## Computed effective electron mass, lattice parameter a, minimum direct gap and effective hole mass in crystals of space group P6_3/mmc that contain sulfur

The table lists the effective electron mass, lattice parameter a, minimum direct gap and effective hole mass of 7 crystals of space group P6_3/mmc that contain sulfur, calculated with LDA in CP2K 2026.2.

```
crystal,electron mass (mₑ),a (Å),minimum direct gap (eV),hole mass (mₑ)
InS,0.12,3.8209,0.7,0.2
AlInS3,0.14,3.9096,1.1,0.7
PbS,0.22,4.8682,1.1,0.2
GaCuS2,0.29,3.5493,0.5,0.6
Zr2SN2,0.42,3.5688,1.6,0.4
MoS2,0.55,3.1310,1.8,0.7
GaS,0.60,3.5411,1.6,0.4
```

The largest lattice parameter a in the table belongs to PbS (4.8682 Å), the smallest to MoS2 (3.1310 Å). As a rule, a larger effective electron mass goes with a smaller lattice parameter a, though the pattern is not strict. One counterexample is PbS, whose effective electron mass of 0.22 mₑ is larger than that of InS (0.12 mₑ), although its lattice parameter a, 4.8682 Å, is larger than the 3.8209 Å of InS.